### Calculated formation energy, effective hole mass and minimum direct gap of crystals of space group P-1

We ran PBE+D3(BJ) calculations in VASP for 9 crystals of space group P-1 and report their formation energy, effective hole mass and minimum direct gap in the following table.

```
crystal,formation energy (eV/atom),hole mass (mₑ),minimum direct gap (eV)
As2Se3S11,0.16,1.3,0.9
MnReS4,-0.66,1.3,0.7
NbSeSBr2,-0.95,2.1,1.3
Re3Te2Se2Br,-0.30,0.5,0.8
HgSbS3,-0.07,0.5,0.9
P2S3,-0.22,1.0,1.9
LiAgAu2Br8,-0.62,1.7,0.6
As2S3,-0.19,1.2,1.8
Hf3Se2S4,-1.58,0.5,1.3
```

Sorting by the effective hole mass does not put the formation energy in any recognisable order here. As2Se3S11 has the highest formation energy in the table, 0.16 eV/atom, and Hf3Se2S4 the lowest, −1.58 eV/atom.